The following 11 films with (001) faces were calculated with PBEsol in VASP, and the table gives their density of states near the Fermi level and work function. The input structures were relaxed with PBE prior to this work.

| crystal | crystal structure | film | DOS within 0.2 eV of the Fermi level (states/eV per atom) | work function (eV) |
|---|---|---|---|---|
| Pd2Pt(001) | I4/mmm | 17.8 Å | 2.1 | 5.2 |
| TiCu(001) | P4/nmm | 17.8 Å | 1.0 | 4.2 |
| NiPd2RuGe2(001) | P-4m2 | 19.5 Å | 0.9 | 4.7 |
| TiSi2(001) | Cmcm | 3.6 Å | 0.8 | 4.4 |
| Sc3Zn2Ag4(001) | – | 14 Å, Zn at the surface | 0.8 | 4.5 |
| Cd2Ni3Sn2(001) | C2/m | 9.8 Å | 0.7 | 4.4 |
| NiSi(001) | Pnma | 5.6 Å | 0.7 | 4.4 |
| VC(001) | rock salt | 12.5 Å | 0.5 | 4.3 |
| ZrHfN2(001) | I4_1/amd | 9.1 Å | 0.4 | 2.2 |
| TiN(001) | rock salt | 12.7 Å | 0.4 | 3.0 |
| Hf2TaC3(001) | I4/mmm | 20.6 Å | 0.2 | 3.6 |

Crystals with a higher density of states near the Fermi level tend to have a larger work function as well, though not in every case. The tendency does not hold for TiCu(001) compared with Cd2Ni3Sn2(001). With a higher density of states near the Fermi level (1.0 states/eV per atom, against 0.7 states/eV per atom for Cd2Ni3Sn2(001)), TiCu(001) has a smaller work function, 4.2 eV against 4.4 eV. The density of states near the Fermi level ranges from 0.2 states/eV per atom for Hf2TaC3(001) to 2.1 states/eV per atom for Pd2Pt(001).